Below are calculated values of the densities of states near the Fermi level for 13 crystals that contain scandium. The method throughout was PBEsol, run in VASP. These runs used structures relaxed previously with PBE. Unlike the other columns, the mean atomic mass is not a computed quantity but follows from the formula.

| crystal | mean atomic mass (u) | DOS within 0.2 eV of the Fermi level (states/eV per atom) |
|---|---|---|
| ScTa2V (Pmm2) | 114.45 | 1.14 |
| Sc3RuC4 (Immm) | 35.50 | 0.37 |
| ScCu (CsCl type) | 54.25 | 0.70 |
| ScVC2 (R-3m) | 29.98 | 0.22 |
| Sc2SeC (R-3m) | 45.22 | 0.09 |
| Sc2VN3 (P-3m1) | 30.48 | 0.29 |
| ScAl2P3 (P-6m2) | 31.97 | 0.20 |
| MgScBiSb (P4/nmm) | 100.00 | 0.59 |
| ScGe (Cmcm) | 58.79 | 0.52 |
| ScHf2V (Pmm2) | 113.22 | 1.12 |
| ScZr3N (Cmcm) | 66.53 | 0.65 |
| Sc2V2SiGe (P4mm) | 48.75 | 0.97 |
| Sc2FeRuO6 (R3) | 34.28 | 0.58 |

- Where the mean atomic mass is higher, the density of states near the Fermi level is mostly higher as well, though not in every case.
- It does not hold for Sc2SeC against Sc2VN3: mean atomic mass 45.22 u against 30.48 u, but density of states near the Fermi level 0.09 states/eV per atom against 0.29 states/eV per atom, so the density of states near the Fermi level of Sc2SeC is lower.
- The same happens with MgScBiSb and Sc2V2SiGe. With 100.00 u for MgScBiSb against 48.75 u for Sc2V2SiGe, MgScBiSb has the higher mean atomic mass, and still its density of states near the Fermi level (0.59 states/eV per atom) is lower than that of Sc2V2SiGe (0.97 states/eV per atom).

These results do not establish that each crystal can be made. Some have only ever been proposed on paper.